# Calculated values of Debye temperature, maximum zone-centre phonon frequency without LO shift and estimated Vickers hardness for crystals of space group Pm

Using tblite, GFN1-xTB calculations were carried out for 8 crystals of space group Pm. The table holds their calculated Debye temperature, maximum zone-centre phonon frequency without LO shift and estimated Vickers hardness.

```
crystal     elastic Debye temperature (K)  max. phonon at Γ, no LO shift (cm⁻¹)  estimated Vickers hardness (GPa)
AlGa5SbAs5                         266.36                                 345.1                               4.0
Al6As5P                            339.81                                 405.8                               4.4
Al7GaP8                            463.86                                 385.2                               5.6
Si5GeSn2                           316.70                                 450.1                               4.4
Si7SnC8                            849.12                                 848.6                              18.9
In8As5P3                           203.60                                 338.2                               2.7
Si7Sn                              433.91                                 466.6                               5.9
Al4As3P                            352.95                                 398.3                               4.6
```

- Of all entries, Si7SnC8 gave the highest Debye temperature (849.12 K) and In8As5P3 the lowest (203.60 K).
- Crystals with a higher estimated Vickers hardness mostly had a higher Debye temperature as well.
- Against this, Si7Sn had a higher estimated Vickers hardness than Al7GaP8 (5.9 GPa and 5.6 GPa), while its Debye temperature was lower (433.91 K and 463.86 K).
- Averaged over the 4 crystals that contain arsenic, the Debye temperature was 290.68 K, against 515.90 K for the rest.